Band gaps for a set of crystals of space group Cm

Here we consider 13 crystals of space group Cm and report their band gaps, which were calculated at the PBE level with CP2K. The crystal structures entering these calculations had been relaxed with PBEsol in a prior step. Unlike the other columns, the mean atomic mass is fixed by the formula and needs no calculation. The band gaps given by PBE are usually somewhat smaller than the measured ones.

| crystal | mean atomic mass (u) | band gap (eV) |
|---|---|---|
| Ga6PN5 | 43 | 0.000 |
| Ge2Sb2Te5 | 114 | 0.000 |
| PtIr7SiGe7 | 130 | 0.000 |
| Sn4Te2SeS5 | 81 | 0.000 |
| CdCoTeSe | 94 | 0.000 |
| Ga2CdSnSb4 | 107 | 0.000 |
| TiSn3Se2S6 | 63 | 0.153 |
| ZrSn3Se2S6 | 66 | 0.297 |
| HfSn3Se2S6 | 74 | 0.358 |
| Mg2SiGeO6 | 25 | 0.403 |
| Mg2ZrHf2TiO10 | 44 | 3.394 |
| Y2HfTiO7 | 47 | 4.273 |
| Si3GeO8 | 24 | 4.312 |

In the sequence TiSn3Se2S6 0.153 eV, ZrSn3Se2S6 0.297 eV, HfSn3Se2S6 0.358 eV, where only one element changes down a group, each step brings an increase in band gap. Crystals with a larger band gap tend to have a lower mean atomic mass. Not every pair follows this pattern. Although HfSn3Se2S6 has a larger band gap than Ga6PN5, 0.358 eV versus 0.000 eV, its mean atomic mass of 74 u is higher than that of Ga6PN5, which is 43 u. Averaged over the 4 crystals that contain oxygen, the band gap is 3.095 eV, while the remaining crystals average 0.090 eV.